Calculations with PBEsol in VASP supplied the mean nearest-neighbour distance, longitudinal speed of sound and refractive index shown for the 11 crystals of space group P2 that contain oxygen in this table.

| crystal | mean nearest-neighbour distance (Å) | longitudinal speed of sound (km/s) | long-wavelength refractive index |
|---|---|---|---|
| Si3SnO8 | 1.7846 | 9.5 | 1.957 |
| Si2GeSnO8 | 1.7965 | 8.7 | 2.018 |
| ZrHfGe2O8 | 1.9137 | 6.4 | 2.073 |
| SiGe2SnO8 | 1.8462 | 8.1 | 2.088 |
| SiSn3O8 | 1.9011 | 7.2 | 2.121 |
| LuYTa2O8 | 1.9724 | 5.3 | 2.176 |
| MgZnW2O8 | 1.8811 | 5.6 | 2.222 |
| YScTaNbO8 | 1.9591 | 5.1 | 2.251 |
| TaNbIn2O8 | 1.9610 | 6.1 | 2.262 |
| TaNbGa2O8 | 1.9260 | 6.7 | 2.299 |
| MgZnMo2O8 | 1.8579 | 6.2 | 2.342 |

The mean nearest-neighbour distance ranges from 1.7846 Å for Si3SnO8 to 1.9724 Å for LuYTa2O8. Crystals with a larger mean nearest-neighbour distance tend to have a lower longitudinal speed of sound, though the trend is not strict. Not every pair follows it, however. For TaNbGa2O8 the mean nearest-neighbour distance is 1.9260 Å and for MgZnW2O8 it is 1.8811 Å, so TaNbGa2O8 has the larger mean nearest-neighbour distance, but its longitudinal speed of sound of 6.7 km/s is higher than the 5.6 km/s found for MgZnW2O8.